Collected below are the density, formation energy and mean nearest-neighbour distance of 12 crystals of space group P3m1, obtained from PBE calculations carried out with VASP 6.6.1. As for the mean atomic mass, it follows from the formula alone and is not a product of the calculations.

```
crystal      density (g/cm³)  formation energy (eV/atom)  mean nearest-neighbour distance (Å)  mean atomic mass (u)
MoSnPbC                 8.37                        0.89                               2.2684                 108.5
Sr3CaMg8                2.25                       -0.10                               3.3335                  41.4
HfTi2SnO8               2.64                       -2.68                               1.8458                  43.4
HfV5CN5                 7.58                       -0.91                               2.0982                  42.9
Al6Sb2P3N               3.24                       -0.31                               2.3348                  42.7
SrAlCdSi2               3.87                       -0.13                               2.7298                  56.6
CrW3B8                 10.71                       -0.35                               1.9210                  57.5
Mg3Zn4CdSe8             4.37                       -0.88                               2.5180                  67.4
In6Sb2P3N               5.20                        0.02                               2.5432                  86.6
InAlN2                  5.31                       -0.53                               1.9921                  42.5
Hf3NbFe8               10.73                       -0.28                               2.5739                  89.6
Al2B2PN3                3.09                       -0.77                               1.7115                  18.6
```

The table shows a general tendency for the mean atomic mass to rise with the density, even if individual crystals depart from it. The tendency is not without exceptions. Thus HfV5CN5 has a higher density than Mg3Zn4CdSe8 (7.58 g/cm³ against 4.37 g/cm³), yet its mean atomic mass is lower: 42.9 u compared with 67.4 u. Heavier atoms would by themselves make Mg3Zn4CdSe8 denser than HfV5CN5. The volume per atom, however, is 25.59 Å³ for Mg3Zn4CdSe8 and only 9.40 Å³ for HfV5CN5, and because density is mass over volume per atom, the larger volume gives Mg3Zn4CdSe8 the lower density. Another departure concerns InAlN2, whose density of 5.31 g/cm³ is higher than the 2.64 g/cm³ of HfTi2SnO8. Even so, the mean atomic mass of InAlN2 (42.5 u) is lower than that of HfTi2SnO8 (43.4 u). Why HfTi2SnO8 is less dense than InAlN2 despite its heavier atoms follows from the volumes per atom, 27.30 Å³ and 13.27 Å³. Density equals mean atomic mass over volume per atom, and the greater volume in HfTi2SnO8 outweighs the greater mass. The highest density in the table, 10.73 g/cm³, belongs to Hf3NbFe8, whereas Sr3CaMg8 has the lowest, 2.25 g/cm³.